Using SevenNet 0.13.0 with SevenNet-l3i5, we calculated the mean nearest-neighbour distance and formation energy of 17 crystals that contain yttrium, and the results are collected in the table. Only the formula is needed for the mean atomic mass, so it is not a result of the calculations.

```
crystal             mean atomic mass (u)  mean nearest-neighbour distance (Å)  formation energy (eV/atom)
NaYSi2O6 (P4/mmm)                   26.4                                1.928                      -2.671
YTaO4 (Cmc2_1)                      55.6                                2.015                      -3.184
Y2ScAlO6 (P-6m2)                    34.6                                2.030                      -3.374
Y2AlN3 (R3)                         41.1                                2.047                      -1.370
YTiO3 (P6_3/mmc)                    37.0                                2.056                      -3.186
LaYSc2O6 (P4/mmm)                   41.4                                2.184                      -3.204
YSc2AlInN5 (Imm2)                   39.1                                2.209                      -1.206
LuY2ScO6 (P3m1)                     49.4                                2.226                      -3.480
Y2ScAlN4 (I4/mmm)                   38.2                                2.246                      -1.387
La2YTiO6 (P3m1)                     51.1                                2.270                      -3.149
BaYO3 (Imma)                        54.8                                2.350                      -2.718
YScN2 (P4/mmm)                      40.5                                2.365                      -1.752
YNi2P2 (I4/mmm)                     53.6                                2.413                      -1.037
Y2AlFe2Sb (Amm2)                    73.0                                2.669                      -0.384
YNi2 (cubic Laves)                  68.8                                2.685                      -0.445
YGe (Cmcm)                          80.8                                2.841                      -0.909
Li2Y (cubic Laves)                  34.3                                3.075                       0.088
```

As a rule, though not always, the entries with a larger mean nearest-neighbour distance also show a higher formation energy. Consider LuY2ScO6 and NaYSi2O6. Although the mean nearest-neighbour distance of LuY2ScO6 is larger (2.226 Å against 1.928 Å), its formation energy is lower: -3.480 eV/atom against -2.671 eV/atom. LuY2ScO6 and Y2ScAlN4 have nearly the same mean nearest-neighbour distance (2.226 Å and 2.246 Å) but clearly different formation energy: -3.480 eV/atom against -1.387 eV/atom.